# Substitution energy and distance to the site's neighbours of point defects in crystals that contain tin: calculated values

The table lists 15 point defects in crystals that contain tin together with their substitution energy and distance to the site's neighbours. All values were calculated with PBE in GPAW 26.7.0.

```
crystal,crystal structure,defect,substitution energy (eV),mean distance to neighbours (Å)
Si5SnC6,Cm,"Bi-doped, cell of 48 atoms",2.825,2.19
SiGe2Sn,R3m,"B-doped, cell of 28 atoms",1.075,2.19
SiSn,P3m1,"Bi-doped, cell of 24 atoms",0.956,2.75
LiPd2Sn,Heusler,"Au-doped, cell of 32 atoms",0.604,2.78
SnPb5Se6,P2/m,"In-doped, cell of 24 atoms",0.519,3.03
Ge2Sn,P3m1,"In-doped, cell of 24 atoms",0.239,2.63
Cu2ZnSnS4,I-4,"Cd-doped, cell of 32 atoms",0.165,2.54
Si3Sn,R3,"As-doped, cell of 24 atoms",0.132,2.56
Ge3Sn,P3m1,"Ga-doped, cell of 36 atoms",0.061,2.58
Si4Ge3Sn,Cm,"Ga-doped, cell of 32 atoms",-0.125,2.46
Ge5Sn,P3m1,"Ga-doped, cell of 24 atoms",-0.204,2.48
SnC,rock salt,"Li-doped, cell of 32 atoms",-0.218,2.51
HfSnS4,Imma,"Br-doped, cell of 24 atoms",-0.650,2.92
Li2AgSn,F-43m,"Pd-doped, cell of 32 atoms",-0.738,2.78
Si2Ge3SnN8,Pm,"Al-doped, cell of 28 atoms",-1.298,1.84
```

Plotting the distance to the site's neighbours against the substitution energy would give a scattered picture. In this table the two show no clear connection. The largest distance to the site's neighbours in the table belongs to In-doped SnPb5Se6, at 3.03 Å. The smallest belongs to Al-doped Si2Ge3SnN8, at 1.84 Å. Two conventions apply. The defects are neutral. Their energies are for atoms exchanged with the pure elements.